The following table holds the minimum optical phonon frequency, elastic constant C11 and mean nearest-neighbour distance of 7 crystals that contain lead. The values come from calculations in UPET with PET-MAD-S 1.6.

| crystal | structure | min. optical phonon at Γ (cm⁻¹) | C11 (GPa) | mean nearest-neighbour distance (Å) |
|---|---|---|---|---|
| PtPb2 | fluorite | 95.23 | 112 | 2.931 |
| SiGe2Pb | P-4m2 | 59.79 | 101 | 2.519 |
| Mg2PbP2 | P-4m2 | 79.74 | 93 | 2.706 |
| CuPt2Pb | Heusler | 58.06 | 84 | 2.780 |
| Sn2Pb3Se3S2 | R-3m | 11.01 | 82 | 3.001 |
| LiBe2GePb | P4/nmm | 21.91 | 69 | 2.545 |
| HgPb2S3 | P-3m1 | −100.69 | 64 | 2.901 |

Crystals with a higher elastic constant C11 tend to have a higher minimum optical phonon frequency. Compared with Mg2PbP2, SiGe2Pb has a higher elastic constant C11 (101 GPa against 93 GPa) but a minimum optical phonon frequency that is lower (59.79 cm⁻¹ against 79.74 cm⁻¹). This pair runs against the tendency. In the table, the elastic constant C11 of PtPb2 (112 GPa) is the highest, and that of HgPb2S3 (64 GPa) the lowest. The table lists phonon frequencies, with imaginary frequencies entered as negative numbers. Any negative entry means the structure is not stable in this arrangement.